**Calculated mean nearest-neighbour distance and density for crystals of space group Im-3m that contain platinum**

Calculated mean nearest-neighbour distance and density are given for 10 crystals of space group Im-3m that contain platinum. The calculations were done with PBEsol in VASP. The mean atomic mass was not calculated here. It is given by the chemical formula alone.

| crystal | mean nearest-neighbour distance (Å) | mean atomic mass (u) | density (g/cm³) |
|---|---|---|---|
| Hg4Pt | 2.704 | 199.49 | 13.600 |
| Au4Pt | 2.577 | 196.59 | 15.486 |
| Cd7Pt3 | 2.753 | 137.21 | 11.002 |
| PtRu7 | 2.629 | 112.82 | 13.386 |
| Ga7Pt3 | 2.571 | 107.33 | 10.591 |
| Zn7Pt3 | 2.547 | 104.29 | 10.384 |
| Al4NiPt3 | 2.616 | 93.98 | 11.326 |
| Fe4Co3Pt | 2.479 | 74.41 | 10.539 |
| Al3Ni4Pt | 2.502 | 63.85 | 8.793 |
| Al4Ni3Pt | 2.532 | 59.89 | 7.958 |

Of all entries, the mean nearest-neighbour distance of Cd7Pt3 is largest (2.753 Å). That of Fe4Co3Pt is smallest (2.479 Å). When the crystals are compared, a larger mean nearest-neighbour distance is usually matched by a higher mean atomic mass. One exception is PtRu7 compared with Au4Pt: PtRu7 has the larger mean nearest-neighbour distance of the two (2.629 Å against 2.577 Å), yet its mean atomic mass is lower (112.82 u against 196.59 u).